Calculated values of lattice parameter a and Debye temperature across crystals of the Cu3Au type

This table collects the calculated lattice parameter a and Debye temperature of 10 crystals of the Cu3Au type. SevenNet serves for all calculations, which use SevenNet-0.

```
crystal  a (Å)  elastic Debye temperature (K)
CrAu3    4.117                             66
YPb3     4.892                             95
ThPb3    4.927                            103
ScIn3    4.541                            122
ThRh3    4.140                            228
Li3Cu    3.931                            241
Zn3W     3.869                            250
MnPd3    3.934                            256
NiPt3    3.876                            260
NiCu3    3.591                            321
```

The lattice parameter a and the Debye temperature run in opposite directions: where the lattice parameter a is larger, the Debye temperature is usually lower. ThPb3 and CrAu3 illustrate a departure: the lattice parameter a is 4.927 Å for ThPb3 and 4.117 Å for CrAu3, but the Debye temperature of ThPb3 (103 K) is higher than that of CrAu3 (66 K). With 4.927 Å, ThPb3 reaches the largest lattice parameter a of the set. NiCu3 marks the other end with 3.591 Å.